### Density of states near the Fermi level and maximum atomic spin moment results for point defects in crystals that contain cobalt

Calculations with HSE06 in the unnamed code were carried out for 10 point defects in crystals that contain cobalt. The table lists the resulting density of states near the Fermi level and maximum atomic spin moment. All calculations used structures previously relaxed at the r2SCAN level.

| crystal | crystal structure | defect | DOS within 0.4 eV of the Fermi level (states/eV per atom) | max. spin moment of an atom (μB) |
|---|---|---|---|---|
| CoPdO2 | R-3m | Co-on-Pd antisite, cell of 28 atoms | 0.096 | 2.52 |
| FeCo2Si | Heusler | Ge-doped, cell of 32 atoms | 0.113 | 3.31 |
| TaAlCo2 | Heusler | middle pair of Ir dopants, cell of 32 atoms | 0.155 | 1.54 |
| Co9Ge4B2 | I-42m | Co interstitial, cell of 31 atoms | 0.183 | 1.50 |
| NbAlCo2 | Heusler | Co-on-Nb antisite, cell of 32 atoms | 0.253 | 2.34 |
| Co2B | I4/mcm | 25% P | 0.255 | 1.73 |
| Al6Co3NiRu2 | Pmmm | Ga-doped, cell of 24 atoms | 0.261 | 1.26 |
| Co3Si | P6_3/mmc | Al-doped, cell of 24 atoms | 0.315 | 1.79 |
| MnCo2Si | Heusler | Ga-doped, cell of 32 atoms | 0.339 | 3.48 |
| Co | fcc | Sb-doped, cell of 27 atoms | 0.408 | 2.00 |

The upper end of the density of states near the Fermi level range was 0.408 states/eV per atom, for Sb-doped Co. The lower end was 0.096 states/eV per atom, for the Co-on-Pd antisite in CoPdO2. The density of states near the Fermi level and the maximum atomic spin moment appeared unrelated for this set.